## A table of films that contain platinum and their density of states near the Fermi level and work function

Below you will find 6 films that contain platinum, each with its density of states near the Fermi level and work function. These numbers were calculated, not measured: the method is PBEsol, and the program is VASP. Keep in mind that the structures were first relaxed with PBE, and only then were the values calculated with another method.

\begin{tabular}{lrrrr}
\hline
crystal & crystal structure & film & DOS within 0.2 eV of the Fermi level (states/eV per atom) & work function (eV) \\
\hline
Al2Pt(100) & I4/mcm & 15.2 Å & 0.427 & 4.17 \\
PdPtSbI(11-20) & P3m1 & 8.5 Å & 0.443 & 4.68 \\
NiPtSiGe(010) & P2\_1/m & 3.6 Å & 0.370 & 4.58 \\
Pt4Ru(110) & I4/mmm & 5.9 Å & 1.587 & 5.60 \\
CoPt(11-20) & – & 8 Å, Co at the surface & 1.298 & 4.96 \\
LaPt2SiGe(100) & P4/nmm & 8.7 Å & 0.377 & 4.10 \\
\hline
\end{tabular}

The density of states near the Fermi level runs from 0.370 states/eV per atom for NiPtSiGe(010) up to 1.587 states/eV per atom for Pt4Ru(110). As a general tendency, the density of states near the Fermi level is higher where the work function is larger. NiPtSiGe(010) and Al2Pt(100) go against this. With 4.58 eV, NiPtSiGe(010) has the larger work function (for Al2Pt(100) it is 4.17 eV), but the density of states near the Fermi level of NiPtSiGe(010), 0.370 states/eV per atom, is lower than that of Al2Pt(100), 0.427 states/eV per atom.